**Results for point defects in crystals that contain selenium: outward shift of the neighbours and defect formation energy**

The table lists outward shift of the neighbours and defect formation energy for 12 point defects in crystals that contain selenium, calculated with PBE+D3(BJ) in VASP 6.6.1.

| crystal | crystal structure | defect | mean outward shift of neighbours (Å) | defect formation energy (eV) |
|---|---|---|---|---|
| BiSb3Te4Se2 | R3m | Bi-on-Sb antisite (site 2 of 3), cell of 30 atoms | 0.05 | -0.3 |
| TiSnSe3S | P3m1 | Se-on-S antisite, cell of 24 atoms | 0.04 | 0.4 |
| WSeS | P3m1 | Se-on-S antisite (site 3 of 4), cell of 36 atoms | 0.04 | 0.5 |
| As2Se3 | C2/m | Se-on-As antisite (3-fold site), cell of 30 atoms | 0.17 | 0.8 |
| Pt2TeSe3 | P-3m1 | Se-on-Pt antisite (site 1 of 3), cell of 36 atoms | 0.15 | 1.5 |
| WMoSeS3 | P3m1 | Se vacancy, cell of 23 atoms | -0.04 | 2.8 |
| NbMo3Se3S5 | P3m1 | Se vacancy (site 1 of 3), cell of 35 atoms | -0.01 | 3.0 |
| WMoSe4 | P-6m2 | Se vacancy (next to 3 Mo), −1.2% biaxial strain in the (0001) plane, cell of 23 atoms | -0.05 | 3.0 |
| ReWMo2Se8 | Pmm2 | Se vacancy (next to 1 Mo and 2 W), cell of 23 atoms | -0.06 | 3.1 |
| ZrHfSe4 | P-3m1 | Se vacancy (next to 3 Hf), +1.5% biaxial strain in the (0001) plane, cell of 23 atoms | 0.08 | 3.9 |
| MoSeS | P-6m2 | S-on-Mo antisite (next to 6 Se), cell of 24 atoms | 0.04 | 5.0 |
| HfSeS | P3m1 | Hf vacancy (next to 6 S), cell of 35 atoms | 0.28 | 7.5 |

With 0.28 Å, the Hf vacancy in HfSeS tops the table in outward shift of the neighbours. At the bottom is the Se vacancy in ReWMo2Se8, with -0.06 Å. The defect formation energy and the outward shift of the neighbours show no clear relation in this table. For the 5 entries that contain molybdenum, the mean outward shift of the neighbours comes to -0.02 Å, compared with 0.12 Å for the rest. These defects carry no charge, and their energies assume atoms exchanged with the pure elements.